This table gathers maximum zone-centre phonon frequency without LO shift, volume per atom and density for 14 crystals that contain oxygen. All of them came from PET-MAD-S 1.6+D3(BJ) calculations run in UPET.

```
crystal             max. phonon at Γ, no LO shift (cm⁻¹)  volume per atom (Å³)  density (g/cm³)
CO2 (P6_222)                                      1299.5                 7.999            3.045
H25C23NO4 (P-1)                                   3264.6                 9.318            1.276
LiTaO3 (R3c)                                       913.4                10.345            7.573
H5C9SClO (P-1)                                    3199.2                11.151            1.723
NaLiHfMoO6 (R3)                                    890.3                11.390            5.837
ZrTiO4 (Cmmm)                                      800.9                11.534            4.873
WMoO4 (P-3m1)                                      791.5                11.611            8.194
SrTiO3 (R3m)                                       534.7                11.808            5.161
ZnCdO2 (R3m)                                       588.5                13.708            6.353
CdMoTeO6 (P-42_1m)                                 937.5                13.835            5.761
SrHfO3 (R3m)                                       599.6                13.845            7.535
SrZrO3 (R3m)                                       574.4                14.174            5.315
HfSi2O6 (C222)                                    1142.9                16.747            3.643
H2C6S2I2O (P-1)                                   3170.0                17.204            3.029
```

The maximum zone-centre phonon frequency without LO shift and the density tended to move in opposite directions in this table. Not every pair followed this tendency. LiTaO3 had the higher maximum zone-centre phonon frequency without LO shift (913.4 cm⁻¹ against 534.7 cm⁻¹ for SrTiO3), yet its density was higher: 7.573 g/cm³ against 5.161 g/cm³. A similar departure appeared when WMoO4 was set beside SrZrO3. Although the maximum zone-centre phonon frequency without LO shift of WMoO4 was higher, at 791.5 cm⁻¹ to 574.4 cm⁻¹, its density was higher, at 8.194 g/cm³ against 5.315 g/cm³. Where only one element changed, moving down its group, the maximum zone-centre phonon frequency without LO shift went up steadily: SrTiO3 534.7 cm⁻¹, SrZrO3 574.4 cm⁻¹, SrHfO3 599.6 cm⁻¹.